A computational survey of effective hole mass, volume per atom and density in crystals that contain silicon

The effective hole mass, volume per atom and density of 10 crystals that contain silicon were determined by GFN1-xTB calculations in tblite 0.8.0 and are presented below.

```
crystal	structure	hole mass (mₑ)	volume per atom (Å³)	density (g/cm³)
SiGe	P2_1/m	0.172	23.116	3.62
Si9Ge5	R3m	0.218	22.750	3.21
Si9Sn	I-4	0.274	22.701	2.72
Si3SnC4	Cm	1.251	11.728	4.44
Si6SnC7	R3m	1.221	11.546	3.81
Si8GeSnC10	P1	0.751	11.523	3.86
TiSi5C6	R3	3.497	11.370	3.17
Si4GePbN8	F-43m	0.536	10.136	5.90
Si2SnN4	Imma	0.807	9.655	5.67
SiC3	Fmm2	1.309	8.707	3.06
```

Among the crystals considered, TiSi5C6 has the largest effective hole mass (3.497 mₑ), while SiGe has the smallest (0.172 mₑ). In general, the volume per atom is smaller where the effective hole mass is larger, although the relation is not strict. This tendency is not without exceptions. Although Si3SnC4 has the larger effective hole mass (1.251 mₑ against 0.536 mₑ for Si4GePbN8), its volume per atom of 11.728 Å³ is larger than that of Si4GePbN8, 10.136 Å³. Crystals that contain carbon, 5 in number, show a mean effective hole mass of 1.606 mₑ, whereas the others show a mean of 0.401 mₑ.